Here we compare 6 point defects in crystals that contain cobalt. For each, the table gives the maximum atomic spin moment and density of states near the Fermi level. These were calculated with PBEsol, using Quantum ESPRESSO.

```
crystal   crystal structure                                      defect  max. spin moment of an atom (μB)  DOS within 0.4 eV of the Fermi level (states/eV per atom)
FeCoPd                 Imm2         Pd-on-Co antisite, cell of 27 atoms                               2.8                                                      1.001
Co                      fcc                                     3.7% Mn                               2.7                                                      1.114
FeCo2Ni              P4/mmm                                    12.5% Al                               2.6                                                      0.960
CoNi                 P4/mmm                                      25% Fe                               2.6                                                      1.074
CoMo15                Pm-3m  Mo vacancy (site 1 of 4), cell of 31 atoms                               1.2                                                      0.841
Co3RuSi4                 R3                                      25% Al                               0.4                                                      0.633
```

The range of the maximum atomic spin moment runs from 0.4 μB for Co3RuSi4 with 25% Al to 2.8 μB for the Pd-on-Co antisite in FeCoPd. A larger maximum atomic spin moment usually means a higher density of states near the Fermi level in this table. The link is a tendency, not an exact one. Compare the Pd-on-Co antisite in FeCoPd with Co with 3.7% Mn. The maximum atomic spin moment of the Pd-on-Co antisite in FeCoPd is larger, 2.8 μB against 2.7 μB. But the density of states near the Fermi level of the Pd-on-Co antisite in FeCoPd is lower, 1.001 states/eV per atom against 1.114 states/eV per atom.